Maximum shift of a host atom and outward shift of the neighbours of point defects in crystals that contain nickel

The table below lists the maximum shift of a host atom and outward shift of the neighbours of 6 point defects in crystals that contain nickel, all calculated with CHGNet 0.3.0 in the chgnet package.

```
crystal    crystal structure                                               defect  max. shift of a host atom (Å)  mean outward shift of neighbours (Å)
NiCu                    R-3m                         Ni vacancy, cell of 31 atoms                            0.0                                -0.017
Mn3Ni2Si               Fd-3m                         Ni vacancy, cell of 23 atoms                            0.1                                -0.022
KNiF3       cubic perovskite                          F vacancy, cell of 39 atoms                            0.1                                 0.053
NiWO4                   P2/c                         Ni vacancy, cell of 23 atoms                            0.1                                 0.103
Ti2MnNiO6                 R3                         Mn vacancy, cell of 39 atoms                            0.1                                 0.094
MnNiF4                  Cmmm  F vacancy (next to 1 Mn and 2 Ni), cell of 23 atoms                            0.3                                 0.159
```

Of all the crystals in the table, the F vacancy in MnNiF4 has the largest outward shift of the neighbours at 0.159 Å, while the Ni vacancy in Mn3Ni2Si has the smallest at -0.022 Å. Sorting the table by outward shift of the neighbours shows the maximum shift of a host atom mostly rising with it, so crystals with a larger outward shift of the neighbours usually have a larger maximum shift of a host atom. One exception to this is the Ni vacancy in NiCu, which has a larger outward shift of the neighbours than the Ni vacancy in Mn3Ni2Si (-0.017 Å against -0.022 Å), yet its maximum shift of a host atom of 0.0 Å is smaller than the 0.1 Å of the Ni vacancy in Mn3Ni2Si.